For 8 crystals with the antifluorite structure that contain copper, the table gives the lattice parameter a and density as calculated with PET-OMat-S using UPET.

```
crystal  a (Å)  density (g/cm³)
In2Cu    6.370              7.5
Cu2Te    6.149              7.3
Ga2Cu    5.830              6.8
Cu2Se    5.827              6.9
Al2Cu    5.772              4.1
Cu2Ru    5.725              8.1
Cu2S     5.568              6.1
Cu2C     4.973              7.5
```

Sorting the table by density leaves the lattice parameter a without a clear pattern. Of the crystals listed, Cu2Ru has the highest density, at 8.1 g/cm³, and Al2Cu the lowest, at 4.1 g/cm³.